For 11 nitrogen-doped crystals that contain oxygen we collect here the gap between filled and empty levels, distance to the site's neighbours, maximum atomic spin moment and change in volume per atom, obtained from calculations with r2SCAN+D3(BJ)-ATM in the unnamed code.

```
crystal    crystal structure                                                              defect  gap between filled and empty levels (eV)  mean distance to neighbours (Å)  max. spin moment of an atom (μB)  change in volume (%)
ZnO                 wurtzite                                           N-doped, cell of 36 atoms                                      0.00                             1.93                              0.34                 -0.04
MgO                   I4/mmm  N-doped, +0.8% biaxial strain in the (001) plane, cell of 54 atoms                                      0.00                             2.14                              0.58                  0.29
SrTiO3      cubic perovskite                                           N-doped, cell of 40 atoms                                      0.00                             1.97                              0.55                  0.57
ThO2                  I4/mmm    N-doped, −2% biaxial strain in the (001) plane, cell of 24 atoms                                      0.00                             2.41                              0.62                  0.46
InGaZnO4                 R3m                                           N-doped, cell of 28 atoms                                      0.00                             2.13                              0.49                  0.43
KNbO3                   Amm2                                           N-doped, cell of 40 atoms                                      0.84                             2.04                              0.67                  0.62
Ba2LaSbO6                R-3                                           N-doped, cell of 40 atoms                                      1.31                             2.04                              0.64                  0.52
Na3InP2O8               C2/m                                           N-doped, cell of 42 atoms                                      1.58                             1.64                              0.56                  0.74
Si3GeO8                 Cmmm                                           N-doped, cell of 48 atoms                                      1.63                             1.84                              0.61                  0.45
SnO2                P4_2/mnm                                           N-doped, cell of 48 atoms                                      1.86                             2.11                              0.73                  0.51
MgSb2O6             P4_2/mnm                                           N-doped, cell of 36 atoms                                      1.91                             2.06                              0.70                  0.77
```

As a rule, crystals with a larger gap between filled and empty levels also tend to have a larger maximum atomic spin moment, though the tendency is not strict. Compare N-doped Na3InP2O8 with N-doped ThO2. Although N-doped Na3InP2O8 has the larger gap between filled and empty levels (1.58 eV versus 0.00 eV), its maximum atomic spin moment of 0.56 μB is smaller than that of N-doped ThO2, which is 0.62 μB.